### Densities of states near the Fermi level of crystals of space group I4/mmm that contain carbon

This table gives calculated densities of states near the Fermi level for 8 crystals of space group I4/mmm that contain carbon. The calculations used PBE and were run in FLEUR MaX-R8.1. The geometries used here had been relaxed with PBEsol first. The mean atomic mass is not a calculated result. It follows from the formula.

| crystal | DOS within 0.2 eV of the Fermi level (states/eV per atom) | mean atomic mass (u) |
|---|---|---|
| Zr4Bi4C | 0.98 | 135 |
| Hf4TaC5 | 0.19 | 95 |
| Hf4NbC5 | 0.21 | 87 |
| Nb2W2C3 | 0.50 | 84 |
| Hf4VC5 | 0.28 | 82 |
| TiTa3C4 | 0.30 | 80 |
| HfNb2CN2 | 0.42 | 67 |
| YNi2B2C | 0.46 | 40 |

There is no obvious link between the density of states near the Fermi level and the mean atomic mass here.